Computed density and band gap across crystals of space group C2/c

This table summarizes density and band gap of 13 crystals of space group C2/c, as computed at the PBE level with VASP 6.6.1. Mean atomic masses follow directly from the chemical formulae and were not computed.

\begin{tabular}{lrrr}
\hline
crystal & density (g/cm³) & band gap (eV) & mean atomic mass (u) \\
\hline
CO2 & 3.055 & 6.89 & 14.7 \\
HfSi2O6 & 4.685 & 5.55 & 36.7 \\
La2SO6 & 5.349 & 4.75 & 45.1 \\
Zr3HfO8 & 7.000 & 4.12 & 48.3 \\
Mg3ZnO4 & 4.314 & 3.07 & 25.3 \\
CsGaS2 & 3.354 & 3.07 & 66.7 \\
HfSnS4 & 4.654 & 0.86 & 70.9 \\
SiC & 3.035 & 0.00 & 20.0 \\
Ta3NbC4 & 12.627 & 0.00 & 85.5 \\
LiAuSe2 & 6.909 & 0.00 & 90.5 \\
Ni4B3 & 7.413 & 0.00 & 38.2 \\
ZrTa2C3 & 11.522 & 0.00 & 81.5 \\
PtRu2 & 15.334 & 0.00 & 132.4 \\
\hline
\end{tabular}

Where the density is higher, the mean atomic mass is usually higher too. This does not hold for Ni4B3 and HfSnS4: Ni4B3 has the higher density (7.413 g/cm³ against 4.654 g/cm³), but its mean atomic mass is lower (38.2 u against 70.9 u). HfSnS4 is less dense than Ni4B3 despite its heavier atoms because each atom takes up more room, 25.3 Å³ against 8.6 Å³. Density is mean atomic mass divided by volume per atom, so the larger volume accounts for the difference. With 15.334 g/cm³, the density of PtRu2 is the highest in the set. At the other end, SiC has 3.035 g/cm³.